# Maximum zone-centre phonon frequency without LO shift, volume per atom and minimum optical phonon frequency for a set of crystals of three elements

The table lists the maximum zone-centre phonon frequency without LO shift, volume per atom and minimum optical phonon frequency of 9 crystals of three elements, calculated with PBEsol in VASP 6.6.1.

```
crystal  structure  max. phonon at Γ, no LO shift (cm⁻¹)  volume per atom (Å³)  min. optical phonon at Γ (cm⁻¹)
SnCN2         R-3m                               1897.24                15.881                            11.39
NiIrSi2       Pmm2                                399.76                12.435                           128.40
Li2CdPb    Heusler                                290.38                19.097                            73.72
AlGaO3        R-3c                                710.84                 9.228                          -173.68
Al2CuRh       P2/m                                382.22                13.488                           121.53
TiAl2Ru    Heusler                                346.20                14.301                           145.69
KRh2P2      I4/mmm                                390.62                19.432                            99.09
AgGaS2        R-3m                                402.32                19.961                            55.17
LiBSe2          Cm                                801.17                19.285                            47.18
```

Volume per atom and minimum optical phonon frequency show no systematic correlation here. AgGaS2 has the largest volume per atom in the table (19.961 Å³), and AlGaO3 has the smallest volume per atom (9.228 Å³). Where the table lists a negative phonon frequency, that frequency is imaginary. Such a mode implies that this form of the structure is not stable.